# Calculated Fermi velocity and lattice parameter b of crystals of space group Cmmm that contain silicon

The table lists the Fermi velocity and lattice parameter b of 12 crystals of space group Cmmm that contain silicon. All values were calculated with LDA in VASP.

```
crystal	mean Fermi velocity (×10⁵ m/s)	b (Å)
TiTaSi2	4.530	4.470
ZrSi	4.923	4.637
TaSi	8.339	4.618
Ta2SiGe	7.425	4.692
HfTiSi2	4.295	4.368
Mo2SiGe	5.392	4.606
W2SiGe	6.703	4.581
Ti2SiGe	3.482	4.288
NbSi	7.247	4.615
TiVSi2	3.284	4.177
HfSi	5.426	4.550
ZrTiSi2	4.107	4.419
```

The Fermi velocity and the lattice parameter b tend to rise together. A higher Fermi velocity mostly goes with a larger lattice parameter b. One exception is W2SiGe. It has a higher Fermi velocity than ZrSi (6.703 ×10⁵ m/s against 4.923 ×10⁵ m/s), but a smaller lattice parameter b (4.581 Å against 4.637 Å). The mean Fermi velocity is 3.940 ×10⁵ m/s for the crystals that contain titanium. There are 5 of them. The mean for all other crystals is 6.494 ×10⁵ m/s. The Fermi velocity is highest for TaSi (8.339 ×10⁵ m/s) and lowest for TiVSi2 (3.284 ×10⁵ m/s).